### Computed surface energy and work function for a set of films with (010) faces that contain platinum

This table gives surface energy and work function for 9 films with (010) faces that contain platinum. The values are not measured. They were calculated with PBE, using GPAW.

| crystal | crystal structure | film | surface energy (J/m²) | work function (eV) |
|---|---|---|---|---|
| PdPtSiGe(010) | Pmc2_1 | 18.5 Å | 1.634 | 4.67 |
| PtSi(010) | Pnma | 5.4 Å | 1.396 | 4.78 |
| VPt2(010) | Immm | 9.6 Å | 2.659 | 4.76 |
| ZrPtSi(010) | Pnma | 7.8 Å | 2.249 | 4.39 |
| VNiPt(010) | Imm2 | 9.1 Å | 2.733 | 4.55 |
| Pt3Te2Se4(010) | C2/m | 7.7 Å | 0.721 | 4.85 |
| PtGe2(010) | Pnnm | 12.6 Å | 1.018 | 4.55 |
| AuPtSn8(010) | C222 | 5.9 Å | 0.254 | 4.07 |
| NiPtSiGe(010) | Pmc2_1 | 17.9 Å | 1.728 | 4.66 |

For these crystals, the surface energy and the work function are not related in any obvious way. The work function is largest for Pt3Te2Se4(010), at 4.85 eV, and smallest for AuPtSn8(010), at 4.07 eV.